### Overview of elemental crystals with calculated volume per atom and density

This table gives calculated values, not measured ones: the volume per atom and density of 11 elemental crystals, obtained with LDA in VASP.

| crystal | structure | volume per atom (Å³) | density (g/cm³) |
|---|---|---|---|
| Sb | Cmmm | 28.1 | 7.2 |
| Hf | Immm | 20.5 | 14.5 |
| Cd | P6_3/mmc | 19.9 | 9.4 |
| Ir | I4_1/amd | 15.5 | 20.6 |
| Rh | P6_3/mmc | 13.3 | 12.9 |
| Mg | Pm-3n | 21.9 | 1.8 |
| In | Pm-3n | 25.4 | 7.5 |
| Cu | P6_3/mmc | 10.8 | 9.7 |
| Re | P6_3/mmc | 14.4 | 21.5 |
| Mo | diamond | 21.7 | 7.3 |
| Sb | bcc | 25.5 | 7.9 |

A higher density tends to go with a smaller volume per atom in this table. The tendency does not hold between Ir and Cu: the density is 20.6 g/cm³ for Ir and 9.7 g/cm³ for Cu, but the volume per atom is 15.5 Å³ for Ir and 10.8 Å³ for Cu, so Ir has the larger volume per atom. The higher density of Ir comes from the mass of its atoms. They average 192.2 u, compared with 63.5 u in Cu, which outweighs the larger volume per atom of Ir. Sb (bcc) and Mg also depart from the tendency: Sb (bcc) has the higher density (7.9 g/cm³ against 1.8 g/cm³), yet its volume per atom is larger (25.5 Å³ against 21.9 Å³). The larger volume per atom of Sb (bcc) would on its own lower the density, but the mean atomic mass of Sb (bcc), 121.8 u, exceeds that of Mg, 24.3 u, by enough to make Sb (bcc) the denser crystal.